Computed minimum direct gap and effective electron mass for a set of crystals that contain aluminium

The table lists the minimum direct gap and effective electron mass of 12 crystals that contain aluminium, calculated with LDA in GPAW 26.7.0. These calculations start from structures that had already been relaxed with r2SCAN. Unlike the other columns, the mean atomic mass is fixed by the formula and was not calculated.

\begin{tabular}{lrrr}
\hline
crystal & mean atomic mass (u) & minimum direct gap (eV) & electron mass (mₑ) \\
\hline
AlBP2 (P3m1) & 24.9 & 0.893 & 0.42 \\
LuAlGa2O6 (R3) & 43.7 & 3.304 & 0.32 \\
Al3In2As4P (Cm) & 64.1 & 0.843 & 0.07 \\
Ga3AlN4 (P3m1) & 36.5 & 2.434 & 0.22 \\
ScAlCdTe4 (I-4) & 99.2 & 1.435 & 0.45 \\
YAlN2 (P3m1) & 36.0 & 2.426 & 0.25 \\
LuAlGa2S6 (R3) & 53.4 & 1.125 & 0.19 \\
AlAg2BS4 (I-4) & 47.7 & 2.019 & 0.22 \\
Al2Ga3InN6 (Cm) & 38.5 & 1.727 & 0.21 \\
Al4SeC2S (I-4) & 30.4 & 1.412 & 0.31 \\
AlGa5N6 (R3) & 38.3 & 2.411 & 0.21 \\
Al4Ga2As3P3 (Pm) & 47.1 & 1.307 & 0.34 \\
\hline
\end{tabular}

The mean atomic mass and the minimum direct gap do not appear to be related in any consistent way here. The 3 crystals that contain phosphorus have a mean minimum direct gap of 1.014 eV. For the remainder the mean is 2.033 eV.